**The maximum zone-centre phonon frequency without LO shift and volume per atom of crystals that contain zinc, as calculated**

Here are 17 crystals that contain zinc with their maximum zone-centre phonon frequency without LO shift and volume per atom, calculated with PET-OMat-S using UPET.

| crystal | max. phonon at Γ, no LO shift (cm⁻¹) | volume per atom (Å³) |
|---|---|---|
| KNbZnWO6 (F-43m) | 683 | 13.0 |
| ZnMo3N (Pm-3m) | 618 | 13.7 |
| LiZnBe2Al2 (Pm) | 582 | 14.3 |
| SrZnO2 (P4/mmm) | 458 | 14.3 |
| ZnCoSn2S4 (P4/mmm) | 449 | 24.6 |
| ZnPtP2 (R3m) | 329 | 19.7 |
| Mg2Zn2TeSe3 (R3m) | 322 | 26.9 |
| BaZn2P2 (P-3m1) | 284 | 22.7 |
| ZnCd3S4 (P-43m) | 282 | 24.5 |
| ZnPt (WC type) | 218 | 15.0 |
| Zn4AuPd2Pt (Pmmm) | 199 | 14.9 |
| HfZnPd6 (P4/mmm) | 198 | 15.6 |
| ZnCdSe2 (P3m1) | 195 | 26.7 |
| Zn2HgTe2Se (I-4m2) | 180 | 29.7 |
| ZnSnTe2 (P6_3mc) | 176 | 37.2 |
| ZnPb2Te2Se (P3m1) | 144 | 31.3 |
| La2ZnRh (P4/mmm) | 129 | 25.0 |

Looking at volume per atom, ZnSnTe2 comes out highest at 37.2 Å³ and KNbZnWO6 lowest at 13.0 Å³. Crystals with a larger volume per atom mostly have a lower maximum zone-centre phonon frequency without LO shift, though not in every case. Compare ZnCoSn2S4 with Zn4AuPd2Pt. The volume per atom of ZnCoSn2S4 is larger (24.6 Å³ against 14.9 Å³), and still its maximum zone-centre phonon frequency without LO shift of 449 cm⁻¹ is higher than that of Zn4AuPd2Pt, which is 199 cm⁻¹. The 4 crystals that contain tellurium have a mean volume per atom of 31.3 Å³, and the others one of 18.8 Å³.